The table lists band gap, density and electronic permittivity for 11 crystals of four elements. All values were calculated with PBE in VASP 6.6.1.

| crystal | structure | band gap (eV) | density (g/cm³) | electronic relative permittivity |
|---|---|---|---|---|
| NaLiCl2O8 | Amm2 | 5.36 | 2.31 | 2.217 |
| Cs2NaLuCl6 | Fm-3m | 5.32 | 3.54 | 2.712 |
| MgSi2SnO7 | C2 | 3.30 | 4.04 | 3.212 |
| Nb2AsPO10 | P-4m2 | 3.23 | 4.10 | 4.117 |
| NaLaTi2O6 | P4/mmm | 1.93 | 4.92 | 6.316 |
| Mg2TaAlO6 | Fm-3m | 1.56 | 5.27 | 4.455 |
| Ca2TiPbO6 | Fm-3m | 1.93 | 5.34 | 5.588 |
| CaTi2PbO6 | Amm2 | 2.27 | 5.50 | 5.465 |
| Li2BiSbO6 | R3 | 1.62 | 5.87 | 4.301 |
| Ba2ScNbO6 | Fm-3m | 2.73 | 5.93 | 5.183 |
| ZrHfCd2O6 | R3 | 2.34 | 7.19 | 4.884 |

NaLaTi2O6 has the highest electronic permittivity, at 6.316. NaLiCl2O8 has the lowest, at 2.217. As a rule, a larger band gap comes with a lower electronic permittivity. The rule is not strict. The tendency does not hold for CaTi2PbO6 and Mg2TaAlO6. The band gap is 2.27 eV for CaTi2PbO6 and 1.56 eV for Mg2TaAlO6. The electronic permittivity is 5.465 for CaTi2PbO6 and 4.455 for Mg2TaAlO6, so higher for CaTi2PbO6.